**Change in volume per atom and distance to the site's neighbours of point defects in crystals that contain germanium**

The table lists change in volume per atom and distance to the site's neighbours for 9 point defects in crystals that contain germanium. All values are calculated with r2SCAN in VASP.

```
crystal    crystal structure                                            defect  change in volume (%)  mean distance to neighbours (Å)
Si4Ge7Sn                P3m1                        Bi-doped, cell of 36 atoms                 2.315                           2.7776
Mg2Ge           antifluorite                        Li-doped, cell of 48 atoms                −0.183                           2.7732
TiPdGe                 P-62m                        Sn-doped, cell of 27 atoms                 2.119                           2.7044
Ge3Sn                   P3m1                                            25% Sb                 0.926                           2.6692
W2Si3Ge                 P2/m                        Zn-doped, cell of 24 atoms                −0.129                           2.6529
SiGe                     R3m  25% Mn, +2.4% biaxial strain in the (0001) plane                −0.221                           2.4467
Si7Ge                     Pm                         P-doped, cell of 32 atoms                −0.890                           2.3386
HfGeSn2O8               Immm                        In-doped, cell of 24 atoms                 1.410                           2.1371
Si3GeO8                   C2                        Sn-doped, cell of 24 atoms                 4.541                           1.9242
```

Bi-doped Si4Ge7Sn tops the table in distance to the site's neighbours with 2.7776 Å, and Sn-doped Si3GeO8 comes last with 1.9242 Å. No clear link between change in volume per atom and distance to the site's neighbours appears here.